Below you'll find 7 crystals of space group I-4m2 with their Fermi velocity and formation energy. These are calculated values. The method was PBE, run in SIESTA.

```json
[
  {"crystal": "SiSn", "mean Fermi velocity (×10⁵ m/s)": 12.190, "formation energy (eV/atom)": 0.37},
  {"crystal": "InPb", "mean Fermi velocity (×10⁵ m/s)": 9.848, "formation energy (eV/atom)": 0.10},
  {"crystal": "TaSi", "mean Fermi velocity (×10⁵ m/s)": 6.298, "formation energy (eV/atom)": 0.13},
  {"crystal": "SiGe", "mean Fermi velocity (×10⁵ m/s)": 13.161, "formation energy (eV/atom)": 0.32},
  {"crystal": "GaSi", "mean Fermi velocity (×10⁵ m/s)": 11.089, "formation energy (eV/atom)": 0.26},
  {"crystal": "SiPb", "mean Fermi velocity (×10⁵ m/s)": 11.441, "formation energy (eV/atom)": 0.56},
  {"crystal": "TiAlAgRu", "mean Fermi velocity (×10⁵ m/s)": 3.313, "formation energy (eV/atom)": -0.29}
]
```

The Fermi velocity ranges from 3.313 ×10⁵ m/s for TiAlAgRu to 13.161 ×10⁵ m/s for SiGe. Crystals with a higher formation energy mostly have a higher Fermi velocity as well. It is a tendency, not a strict rule. SiPb is one case that doesn't fit. Its formation energy of 0.56 eV/atom is higher than the 0.32 eV/atom of SiGe. Its Fermi velocity of 11.441 ×10⁵ m/s is lower than the 13.161 ×10⁵ m/s of SiGe.